Listed here are 7 crystals of space group Pmm2 that contain palladium with their Young's modulus, density and lattice parameter c. The values come from calculations with PET-MAD-S 1.6, run in UPET.

| crystal | Young's modulus (GPa) | density (g/cm³) | c (Å) |
|---|---|---|---|
| BaCaPd2Si2 | 60.98 | 5.2 | 7.2576 |
| Cu2AuPdSn4 | 67.34 | 9.3 | 7.2099 |
| ZnCd2Pd | 64.48 | 9.5 | 4.9619 |
| Zn2PdRu | 156.42 | 10.1 | 4.9637 |
| Ag3Pd3Sn2 | 74.71 | 10.6 | 4.9729 |
| Ag2AuPd | 94.05 | 12.8 | 4.9168 |
| InAuPdPt | 123.21 | 15.1 | 5.8854 |

Crystals with a higher Young's modulus tend to have a higher density as well. Compared with Ag2AuPd, Zn2PdRu has a higher Young's modulus, 156.42 GPa against 94.05 GPa. Even so, its density of 10.1 g/cm³ is lower than that of Ag2AuPd, 12.8 g/cm³. Of the crystals listed, Zn2PdRu has the highest Young's modulus, 156.42 GPa, and BaCaPd2Si2 the lowest, 60.98 GPa. Not all of these crystals need exist outside of calculations, since calculations of this kind do not show whether they can be made.